## A table of energy above the bulk and band gap for sheets that contain indium

In the following table, 12 sheets that contain indium are compared by their energy above the bulk and band gap, each value calculated with PBE+D3(BJ) in GPAW.

| crystal | form | energy above the bulk (J/m²) | band gap (eV) |
|---|---|---|---|
| Al2In2Te3Se3 | 2 layers | 0.33 | 0.0 |
| Ga2In4TeSe5 | 2 layers | 0.32 | 0.9 |
| YInTe2Cl2 | 2 layers | 0.23 | 1.5 |
| InBi2SbTe4S2 | 3 layers | 0.43 | 0.4 |
| InAsS4 | 2 layers | 0.38 | 0.0 |
| AlInTeSe2 | 2 layers | 0.33 | 0.0 |
| Al2GaInSe6 | single layer | 0.44 | 0.4 |
| Ga2In2Se3S | single layer | 0.30 | 1.8 |
| ScInSe3 | 2 layers | 0.53 | 0.0 |
| InSb | 4 layers | 0.85 | 0.0 |
| Ga2InSe2S | 2 layers | 0.30 | 1.4 |
| In4TeSeS2 | 2 layers | 0.29 | 1.1 |

Of all the entries, InSb reaches the highest energy above the bulk and YInTe2Cl2 the lowest energy above the bulk, at 0.85 J/m² and 0.23 J/m² respectively. A tendency can be seen for the energy above the bulk to be lower in crystals whose band gap is larger. For Al2GaInSe6 and Al2In2Te3Se3 the tendency does not hold. With 0.4 eV, the band gap of Al2GaInSe6 is larger than the 0.0 eV of Al2In2Te3Se3, yet its energy above the bulk, 0.44 J/m², is higher than 0.33 J/m². The 6 crystals that contain tellurium have a mean energy above the bulk of 0.32 J/m², the others one of 0.47 J/m².